For 10 crystals of space group Fm-3m, I give the band gap on the k-point mesh and maximum atomic spin moment below. These are calculated values, obtained with r2SCAN as implemented in VASP. Before these calculations, all structures were relaxed with PBE+U. A gap below 0.1 eV counts as zero. The column for mean atomic mass is derived from each formula, not computed.

\begin{tabular}{lrrr}
\hline
crystal & mean atomic mass (u) & gap on the k-point mesh (eV) & max. spin moment of an atom (μB) \\
\hline
Sr2TaNiO6 & 51.09 & 0.0 & 1.11 \\
Rb2NiAgF6 & 45.15 & 0.0 & 1.51 \\
NaTl2NiF6 & 60.44 & 0.0 & 1.99 \\
K2NaCrF6 & 26.72 & 3.4 & 2.86 \\
Rb2CrAgF6 & 44.48 & 2.8 & 2.88 \\
CrTl2AgF6 & 68.26 & 2.5 & 2.88 \\
Sr2MnReO6 & 51.24 & 0.0 & 4.42 \\
Ti3MnO4F6 & 26.89 & 2.8 & 4.64 \\
Hf3MnO4F6 & 54.89 & 3.9 & 4.65 \\
Zr3MnO4F6 & 36.19 & 3.7 & 4.66 \\
\hline
\end{tabular}

I see a steady rise of the band gap on the k-point mesh in the series Ti3MnO4F6 2.8 eV, Zr3MnO4F6 3.7 eV, Hf3MnO4F6 3.9 eV, where one element moves down its group. As a rule, the maximum atomic spin moment is larger where the band gap on the k-point mesh is larger, with some exceptions. I note an exception in K2NaCrF6 and Sr2MnReO6. The band gap on the k-point mesh is 3.4 eV for K2NaCrF6 and 0.0 eV for Sr2MnReO6, and the maximum atomic spin moment is 2.86 μB and 4.42 μB, so the maximum atomic spin moment of K2NaCrF6 is smaller.